Calculated density and volume per atom for crystals of space group Amm2

For this comparison I took 10 crystals of space group Amm2 and calculated their density and volume per atom with SevenNet-l3i5, using SevenNet. I include the mean atomic mass for reference. It depends only on the formula.

```
crystal	density (g/cm³)	mean atomic mass (u)	volume per atom (Å³)
GdY5	5.06	100.3	32.935
Mg14SiBi	2.62	36.1	22.907
Al4AsP3	2.68	34.5	21.387
Ta3NbO10	5.27	56.8	17.910
SnTeO5	5.29	46.6	14.621
HfCo3Ir3As4	12.79	112.0	14.532
MgTa2SnO8	6.18	52.7	14.181
Ta2NbTl3B2O12	7.65	64.1	13.918
V3Rh5	9.99	83.4	13.872
MnNi	8.71	56.8	10.833
```

I see a general tendency for the volume per atom to be smaller when the density is higher. It is a tendency, not a law. The rule does not hold for HfCo3Ir3As4 compared with Ta2NbTl3B2O12. Its density is higher (12.79 g/cm³ versus 7.65 g/cm³), but its volume per atom is larger (14.532 Å³ versus 13.918 Å³). I find the comparison between HfCo3Ir3As4 and Ta2NbTl3B2O12 instructive. HfCo3Ir3As4 packs its atoms less tightly, but each weighs 112.0 u on average, against 64.1 u for Ta2NbTl3B2O12. Since density is the mean atomic mass divided by the volume per atom, that heavier mass is what makes HfCo3Ir3As4 the denser crystal.